# Calculated band gaps for crystals that contain silicon

For 12 crystals that contain silicon, the band gaps given here come from r2SCAN calculations run in GPAW. Values of mean atomic mass come from the chemical formula rather than from the calculations.

```
crystal      structure  mean atomic mass (u)  band gap (eV)
SiC2              Imm2                  17.4           1.50
ScAlSi2O7           C2                  21.8           5.15
Si3GeO8           Pmmm                  23.7           4.80
Zr2Si3C5          P3m1                  32.7           1.12
Zr2HfSiO8         Pmmm                  43.1           2.22
Ti2WSiC4          P3m1                  44.5           0.00
HfSi2C3         P6_3mc                  45.1           1.26
Ca3SiSe           P3m1                  45.5           1.10
NbMoSiC            R3m                  57.2           0.00
ZrSiGe2          P-4m2                  66.1           0.00
Ni2Pd2SiGe3         Pm                  72.0           0.00
Hf2VPtSi4           Pm                  89.4           0.00
```

The band gap tends to run against the mean atomic mass: a higher mean atomic mass usually comes with a smaller band gap. Si3GeO8 and SiC2 go against this tendency: Si3GeO8 has the higher mean atomic mass (23.7 u against 17.4 u), yet its band gap is larger (4.80 eV against 1.50 eV).